### Calculated band gap, effective electron mass and effective hole mass of crystals that contain oxygen

For 9 crystals that contain oxygen, the table gives the band gap, effective electron mass and effective hole mass as obtained from PBEsol calculations carried out with CP2K. These calculations start from structures relaxed with PBE, not with the method used for the properties themselves. No calculation enters the mean atomic mass. It follows from the formula of each crystal.

| crystal | band gap (eV) | electron mass (mₑ) | mean atomic mass (u) | hole mass (mₑ) |
|---|---|---|---|---|
| TaAl3O7 (Cmmm) | 1.260 | 0.32 | 34.0 | 0.93 |
| SrTiAl2O6 (R32) | 1.856 | 1.27 | 28.5 | 1.34 |
| Li2VSbO6 (P4/m) | 0.390 | 0.35 | 28.3 | 1.66 |
| Mg2GeSnO6 (R3) | 2.828 | 0.28 | 33.6 | 1.96 |
| ZrHfTiGeO8 (I-4) | 3.166 | 2.28 | 43.2 | 2.12 |
| MgZnSi2O6 (R3) | 4.105 | 0.35 | 24.2 | 2.42 |
| ScAlSi2O7 (C2) | 4.473 | 1.39 | 21.8 | 2.52 |
| HfZnO3 (Cm) | 2.424 | 0.36 | 58.4 | 2.56 |
| SrLi8MgB4O12 (P2/m) | 4.408 | 0.58 | 15.5 | 5.42 |

The largest effective hole mass in the table belongs to SrLi8MgB4O12 (5.42 mₑ), the smallest to TaAl3O7 (0.93 mₑ). As a rule, though not always, a crystal with a larger band gap also has a larger effective hole mass. An exception is found in ZrHfTiGeO8 and HfZnO3, where the crystal with the larger band gap, ZrHfTiGeO8 (3.166 eV against 2.424 eV), has the smaller effective hole mass, 2.12 mₑ against 2.56 mₑ. The 3 crystals that contain magnesium have a mean effective hole mass of 3.27 mₑ, compared with 1.85 mₑ for the rest.